Calculated formation energy, lattice parameter a and density of states near the Fermi level for 13 crystals with the Heusler structure are tabulated here. Method: LDA, program: Quantum ESPRESSO 7.5.

| crystal | formation energy (eV/atom) | a (Å) | DOS within 0.2 eV of the Fermi level (states/eV per atom) |
|---|---|---|---|
| TiAlW2 | 0.1847 | 6.19 | 1.410 |
| CdAg2Pb | 0.1081 | 6.82 | 0.317 |
| AlCo2Ru | -0.0896 | 5.71 | 0.971 |
| LiIn2Ru | -0.1997 | 6.35 | 0.477 |
| Li2CdPb | -0.3284 | 6.61 | 0.311 |
| YInCu2 | -0.3675 | 6.45 | 0.327 |
| TaGaNi2 | -0.3944 | 5.85 | 0.526 |
| TaAlNi2 | -0.4799 | 5.87 | 0.559 |
| LiAl2Ru | -0.5104 | 5.92 | 0.371 |
| TiAlNi2 | -0.6698 | 5.77 | 0.838 |
| TiAlRu2 | -0.7479 | 5.98 | 0.863 |
| MgScAu2 | -0.7987 | 6.53 | 0.495 |
| HfAlPd2 | -0.8564 | 6.30 | 0.577 |

In most cases a higher density of states near the Fermi level comes with a smaller lattice parameter a. TiAlW2 and TaGaNi2 run against this: TiAlW2 has the higher density of states near the Fermi level (1.410 states/eV per atom against 0.526 states/eV per atom), yet its lattice parameter a is larger, 6.19 Å against 5.85 Å.

The lattice parameter a spans 5.71 Å (AlCo2Ru) to 6.82 Å (CdAg2Pb). The mean lattice parameter a is 5.96 Å among the 7 crystals that contain aluminium and 6.44 Å among the rest.